### Calculated formation energies of crystals of three elements

For 11 crystals of three elements, the formation energies were calculated with PBE, using GPAW, and are collected in the table that follows. The column of mean atomic masses is derived from the formulas and not from the calculations.

```
crystal           formation energy (eV/atom)  mean atomic mass (u)
Mn3Co3C8 (R-3m)                         1.06                  31.3
SiGeC (P3m1)                            0.45                  37.6
ZnSnH6 (Imma)                           0.32                  23.8
GaCuAg (R3m)                            0.01                  80.4
TiSi2C3 (I-4m2)                        -0.11                  23.3
NiAg2O4 (I4_1/a)                       -0.21                  48.3
Zr3Mn8Al (P3m1)                        -0.24                  61.7
Ga5InAs6 (Cm)                          -0.32                  76.1
Sn4Se7S (R3m)                          -0.34                  88.3
CoNi7Si4 (P-3m1)                       -0.48                  48.5
Li4TiS4 (I-42m)                        -1.35                  22.7
```

In this table, the mean atomic mass and the formation energy show no clear relation to each other. Grouping the table, we obtain a mean formation energy of 0.47 eV/atom for the 3 crystals that contain carbon and of -0.33 eV/atom for all others. Of the crystals in the table, Mn3Co3C8 has the highest formation energy, at 1.06 eV/atom, and Li4TiS4 the lowest, at -1.35 eV/atom.